Table of density, effective electron mass and band gap for crystals of space group Fm-3m

Listed below are 15 crystals of space group Fm-3m with their density, effective electron mass and band gap. The values were calculated in VASP at the LAK level. No calculation was needed for the mean atomic mass, which followed from the formula.

| crystal | density (g/cm³) | electron mass (mₑ) | mean atomic mass (u) | band gap (eV) |
|---|---|---|---|---|
| Cs2AgSbI6 | 4.6 | 0.2 | 125.7 | 0.7 |
| Cs2AgSbCl6 | 3.7 | 0.4 | 70.8 | 1.9 |
| Cs2TaNbO6 | 7.4 | 0.5 | 63.6 | 2.0 |
| Ca2TiPbO6 | 5.4 | 0.4 | 43.1 | 2.4 |
| ScTaSn2O6 | 6.8 | 0.3 | 55.9 | 2.5 |
| Na2TaNbO6 | 5.5 | 0.5 | 41.6 | 2.5 |
| Ba2ZrTiO6 | 6.0 | 0.7 | 51.0 | 2.9 |
| Ba2MgTeO6 | 6.3 | 0.4 | 52.3 | 3.0 |
| Sr2ZrTiO6 | 5.1 | 0.7 | 41.0 | 3.0 |
| K2SnCl6 | 2.8 | 0.5 | 45.5 | 3.1 |
| Ca2ZrPbO6 | 5.4 | 0.4 | 47.5 | 3.2 |
| Sr2AlSbO6 | 5.9 | 0.3 | 42.0 | 3.3 |
| Sr2MgTeO6 | 5.6 | 0.4 | 42.3 | 3.6 |
| La2ScGaO6 | 6.3 | 0.6 | 48.8 | 3.6 |
| La2ScAlO6 | 6.0 | 0.6 | 44.6 | 3.7 |

No clear relation between the density and the band gap was seen in this table. Of the crystals in the table, 12 contain oxygen. Their density averaged 6.0 g/cm³, whereas the others averaged 3.7 g/cm³.